Below are change in volume per atom, distance to the site's neighbours and substitution energy for 11 gallium-doped crystals. Every value is a calculated result. The calculations used PET-OMAD-S and were run in UPET.

```
crystal     crystal structure                                                               defect  change in volume (%)  mean distance to neighbours (Å)  substitution energy (eV)
MgHg4Te5                I-4m2                                           Ga-doped, cell of 30 atoms                 -0.68                             2.66                     -0.22
Pt4Si3Ge                   Pm                                           Ga-doped, cell of 32 atoms                  0.23                             2.67                     -0.11
TaWSi2Ge2                Amm2                                           Ga-doped, cell of 36 atoms                  0.03                             2.70                      0.14
ZnPt6Sn                P4/mmm                                           Ga-doped, cell of 32 atoms                  0.19                             2.76                     -0.51
InCuTe2                 I-42d                                           Ga-doped, cell of 32 atoms                 -1.22                             2.67                      0.02
CdHg3Te4                P-43m                                           Ga-doped, cell of 32 atoms                 -0.57                             2.66                      0.19
Li3Au                   Fm-3m                                           Ga-doped, cell of 32 atoms                 -0.97                             2.69                     -0.26
LaHg                   P4/mmm    Ga-doped, +3% biaxial strain in the (001) plane, cell of 32 atoms                 -0.75                             3.51                     -0.03
ZrSiC2                   P3m1                                           Ga-doped, cell of 36 atoms                  0.83                             2.10                      1.67
Si                       R-3m  Ga-doped, −2.4% biaxial strain in the (111) plane, cell of 32 atoms                  0.27                             2.35                      0.37
Si4Ge2SnC3                R3m                                           Ga-doped, cell of 30 atoms                 -0.08                             1.98                      0.25
```

Crystals with a higher substitution energy mostly have a smaller distance to the site's neighbours. Ga-doped TaWSi2Ge2 and Ga-doped MgHg4Te5 are an example of an exception. Although the substitution energy of Ga-doped TaWSi2Ge2 is higher, at 0.14 eV against -0.22 eV, its distance to the site's neighbours is larger, at 2.70 Å against 2.66 Å. The mean substitution energy is 0.46 eV for the 5 crystals that contain silicon and -0.14 eV for all others.

The defects considered here are neutral. Atoms removed or added are exchanged with the pure elements.